## Table of Fermi velocity, elastic constant C11, band gap and elastic constant C13, crystals of space group P3m1

For 7 crystals of space group P3m1, Fermi velocity, elastic constant C11, band gap and elastic constant C13 were computed. The method was PBE, and the program was SIESTA. The table shows the results.

```
crystal	mean Fermi velocity (×10⁵ m/s)	C11 (GPa)	band gap (eV)	C13 (GPa)
V2GeSn	2.934	87	0.00	70
PdPtBiSb	7.005	125	0.00	90
CdGeN2	1.787	149	0.00	74
NbWCO	1.984	270	0.00	186
VWCO	1.831	273	0.00	186
HfCuN2	2.460	319	0.00	103
WMoCO	2.974	353	0.00	169
```

Split the table by whether the crystals contain oxygen. The 3 that do have a mean elastic constant C13 of 180 GPa. The others have a mean of 84 GPa. A higher elastic constant C13 mostly goes with a higher elastic constant C11. NbWCO does not follow this. Its elastic constant C13 is higher than that of HfCuN2, 186 GPa against 103 GPa. Yet its elastic constant C11 is lower: 270 GPa against 319 GPa.